What follows is a table of maximum atomic spin moment and distance to the site's neighbours for 15 point defects in crystals that contain iron, computed with PBE in VASP 6.6.1.

```
crystal    crystal structure                      defect  max. spin moment of an atom (μB)  mean distance to neighbours (Å)
ScFeBi2O6                 R3  Pb-doped, cell of 30 atoms                               4.0                             2.57
Fe2SiO4               spinel  Al-doped, cell of 28 atoms                               3.7                             1.80
FeI2                       –               25% Ga, sheet                               3.3                             2.89
FePd3             Cu3Au type  Ga-doped, cell of 32 atoms                               3.3                             2.77
Ba2NbFeO6             P4/mmm                     16.7% F                               3.3                             2.20
AlFeNiRu               F-43m  Pt-doped, cell of 32 atoms                               2.9                             2.57
FeNi3             Cu3Au type  Zn-doped, cell of 32 atoms                               2.9                             2.54
FeNi4Ru3                R-3m                      25% Co                               2.6                             2.59
Fe2AsI                     –             11.1% Te, sheet                               2.6                             2.61
Mn2FeCo                 P4mm                    12.5% Ni                               2.6                             2.48
ErYFe4                 F-43m  Zr-doped, cell of 24 atoms                               2.4                             3.00
Fe                       bcc                    3.12% Li                               2.2                             2.46
FeNiB                   Amm2  Pd-doped, cell of 24 atoms                               2.1                             2.54
HfFe2            cubic Laves  Mo-doped, cell of 24 atoms                               1.9                             2.52
LuFe2            cubic Laves                      25% Sc                               1.8                             2.96
```

Of all entries, Zr-doped ErYFe4 shows the largest distance to the site's neighbours, 3.00 Å, and Al-doped Fe2SiO4 the smallest, 1.80 Å. In this table, maximum atomic spin moment and distance to the site's neighbours don't appear to be related in any clear way. For the 3 entries that contain oxygen, the mean distance to the site's neighbours comes to 2.19 Å. The remaining crystals average 2.66 Å.